## Degree of spin polarisation near the Fermi level and Fermi velocity of crystals of space group P-6m2

The degree of spin polarisation near the Fermi level and Fermi velocity of 7 crystals of space group P-6m2 were calculated with LAK in VASP, and the results are collected in the following table. All values refer to crystal structures that had been relaxed with PBEsol in an earlier step. No calculation is needed for the mean atomic mass, which follows from the composition given by the formula.

```
crystal,degree of spin polarisation (%),mean Fermi velocity (×10⁵ m/s),mean atomic mass (u)
AlNi3,56.3,3.3,50.8
CoIrRu2,2.4,4.6,113.3
FeCo2Pt,34.6,5.7,92.2
FeCo2Ni,66.8,3.6,58.1
AlCo3,45.2,3.7,50.9
CoRu2Mo,24.9,4.0,89.3
FeCo2Pd,54.6,4.7,70.0
```

Mean atomic mass and degree of spin polarisation near the Fermi level are negatively correlated in this set: crystals whose mean atomic mass is higher mostly have a lower degree of spin polarisation near the Fermi level. Compared with CoRu2Mo, FeCo2Pt combines a higher mean atomic mass (92.2 u versus 89.3 u) with a higher degree of spin polarisation near the Fermi level (34.6 % versus 24.9 %), contrary to the tendency stated above. Among these crystals, FeCo2Ni has the highest degree of spin polarisation near the Fermi level (66.8 %) and CoIrRu2 the lowest degree of spin polarisation near the Fermi level (2.4 %). Averaged over the 3 crystals that contain iron, the degree of spin polarisation near the Fermi level is 52.0 %. For the remaining crystals the mean is 32.2 %.